## Density of states near the Fermi level and work function for films with (110) faces

Below you will find 8 films with (110) faces, each with its density of states near the Fermi level and work function. These numbers were calculated, not measured: the method is PBE, and the program is Quantum ESPRESSO. Keep in mind that the structures were first relaxed with LDA, and only then were the values calculated with another method.

```
crystal       crystal structure                    film  DOS within 0.2 eV of the Fermi level (states/eV per atom)  work function (eV)
RuSi(110)             CsCl type                   6.1 Å                                                      0.521               4.911
AgMo(110)                     –  9 Å, Ag at the surface                                                      0.598               4.515
Al5Co2(110)                C2/m                  10.4 Å                                                      0.603               4.365
Mo(110)                       –  9 Å, Mo at the surface                                                      0.931               4.597
WMo(110)                      –   9 Å, W at the surface                                                      0.710               4.829
ZrN(110)              rock salt                   8.0 Å                                                      0.527               2.911
W2Mo(110)                  Cmme                   6.4 Å                                                      0.981               4.293
MnZn2Ni(110)             P4/mmm                   7.4 Å                                                      0.672               4.396
```

Of all the crystals in the table, RuSi(110) has the largest work function, 4.911 eV, and ZrN(110) has the smallest, 2.911 eV. Knowing the work function of a crystal here does not tell you much about its density of states near the Fermi level.